For this comparison I took 7 crystals that contain zinc and calculated their density and volume per atom with PBE, using VASP 6.6.1. The mean atomic mass is not a result of the calculations. I read it off the formula.

```json
[
  {"crystal": "ZnPb2N2", "structure": "Pmmn", "density (g/cm³)": 6.095, "mean atomic mass (u)": 101.6, "volume per atom (Å³)": 27.7},
  {"crystal": "ZnS7", "structure": "R3m", "density (g/cm³)": 2.237, "mean atomic mass (u)": 36.2, "volume per atom (Å³)": 26.9},
  {"crystal": "ZnSe5", "structure": "F-43m", "density (g/cm³)": 5.843, "mean atomic mass (u)": 76.7, "volume per atom (Å³)": 21.8},
  {"crystal": "ZnSb2S6", "structure": "Fm-3m", "density (g/cm³)": 4.797, "mean atomic mass (u)": 55.7, "volume per atom (Å³)": 19.3},
  {"crystal": "Zn2InO", "structure": "P-4m2", "density (g/cm³)": 6.234, "mean atomic mass (u)": 65.4, "volume per atom (Å³)": 17.4},
  {"crystal": "Zn2SnN", "structure": "P-6m2", "density (g/cm³)": 6.914, "mean atomic mass (u)": 65.9, "volume per atom (Å³)": 15.8},
  {"crystal": "Zn3F", "structure": "P-6m2", "density (g/cm³)": 6.339, "mean atomic mass (u)": 53.8, "volume per atom (Å³)": 14.1}
]
```

As a rule of thumb, the volume per atom and the density pull in opposite directions here: where the volume per atom is larger, the density tends to be lower. The tendency does not hold for ZnPb2N2 compared with ZnSb2S6. Although the volume per atom of ZnPb2N2 is larger (27.7 Å³ against 19.3 Å³), its density, 6.095 g/cm³, is higher than the 4.797 g/cm³ of ZnSb2S6. Why is ZnPb2N2 denser than ZnSb2S6 when its volume per atom is larger? Its atoms are heavier on average, 101.6 u compared with 55.7 u. Density is simply the mean atomic mass divided by the volume per atom, and here the mass wins. ZnPb2N2 has the largest volume per atom here (27.7 Å³), while Zn3F sits at the other end with 14.1 Å³.